**Results: minimum direct gap, density and mean nearest-neighbour distance of crystals that contain sulfur**

The values of minimum direct gap, density and mean nearest-neighbour distance shown here for 14 crystals that contain sulfur come from AM05 calculations carried out in SIESTA 5.4.2. The mean atomic mass depends only on the formula, so it is not an outcome of the calculations.

| crystal | mean atomic mass (u) | minimum direct gap (eV) | density (g/cm³) | mean nearest-neighbour distance (Å) |
|---|---|---|---|---|
| Cu2HgGeS4 (I-42m) | 66 | 0.18 | 5.5 | 2.3215 |
| Cu2ZnSnS4 (P-42c) | 55 | 0.25 | 4.6 | 2.3169 |
| Cu2ZnSnS4 (I-4) | 55 | 0.27 | 4.6 | 2.3188 |
| Pb2SeS (P4/mmm) | 131 | 0.33 | 7.8 | 3.0280 |
| Zn2TeS (R3m) | 73 | 0.47 | 5.1 | 2.3973 |
| LaAgSO (P4/nmm) | 74 | 1.45 | 6.7 | 2.5141 |
| Al5CuS8 (F-43m) | 32 | 1.50 | 3.0 | 2.3111 |
| CdZnS2 (P3m1) | 60 | 1.57 | 4.5 | 2.3930 |
| Zn2CdS3 (P3m1) | 57 | 1.63 | 4.4 | 2.3718 |
| Na3SbS4 (I-43m) | 40 | 1.69 | 2.8 | 2.5987 |
| Mg3HgSe2S2 (Cmm2) | 62 | 1.72 | 4.1 | 2.5122 |
| KS (P-62m) | 36 | 1.77 | 1.9 | 2.6747 |
| KYS2 (R-3m) | 48 | 2.92 | 3.1 | 2.8559 |
| Li8SeS3 (Pm-3m) | 19 | 3.10 | 2.0 | 2.5040 |

In this set, KS has the lowest density, at 1.9 g/cm³, and Pb2SeS the highest density, at 7.8 g/cm³. A higher density tends to go with a higher mean atomic mass, although not in every case. One exception is Cu2ZnSnS4 (P-42c) against Mg3HgSe2S2: Cu2ZnSnS4 (P-42c) has the higher density (4.6 g/cm³ against 4.1 g/cm³), yet its mean atomic mass is lower, at 55 u compared with 62 u. Why is Mg3HgSe2S2 less dense than Cu2ZnSnS4 (P-42c) when its atoms are heavier? Its volume per atom is 25.4 Å³, against 19.9 Å³ for Cu2ZnSnS4 (P-42c), and that is what decides it. Calculations of this kind do not show whether all of these crystals can be made, and some of them exist only on paper.